For 9 sulfur-doped crystals, substitution energy, change in volume per atom and distance to the site's neighbours were computed. The method was MACE-MPA-0, and the program was MACE. The table shows the results.

```
crystal	crystal structure	defect	substitution energy (eV)	change in volume (%)	mean distance to neighbours (Å)
SrSiO3	C2/c	S-doped, cell of 30 atoms	3.458	4.21	2.044
Ge3N4	P31c	S-doped, cell of 28 atoms	1.557	3.05	2.273
Al2In2PN3	Cm	S-doped, cell of 32 atoms	0.395	3.93	2.353
BaTiO3	Amm2	S-doped, cell of 40 atoms	3.803	4.01	2.354
Ti3InN4	Pm-3m	S-doped, cell of 32 atoms	0.762	3.03	2.419
Ga2PN	Cm	S-doped, cell of 32 atoms	-0.550	0.17	2.430
Zr2CN	P4/mmm	S-doped, cell of 32 atoms	1.265	2.36	2.484
Ga7Sb3As4	R3	S-doped, cell of 28 atoms	-0.096	-0.31	2.516
Cs2BrCl	R-3m	S-doped, cell of 28 atoms	2.451	0.29	3.461
```

The distance to the site's neighbours is largest for S-doped Cs2BrCl (3.461 Å) and smallest for S-doped SrSiO3 (2.044 Å). A larger distance to the site's neighbours mostly goes with a smaller change in volume per atom. S-doped BaTiO3 does not follow this. Its distance to the site's neighbours is larger than that of S-doped Ge3N4, 2.354 Å against 2.273 Å. Yet its change in volume per atom is larger: 4.01 % against 3.05 %. The distance to the site's neighbours is almost equal for S-doped Zr2CN (2.484 Å) and S-doped Ga7Sb3As4 (2.516 Å). The change in volume per atom is not: 2.36 % for S-doped Zr2CN, -0.31 % for S-doped Ga7Sb3As4. Defect energies are given for neutral defects. Atoms are exchanged with the pure elements.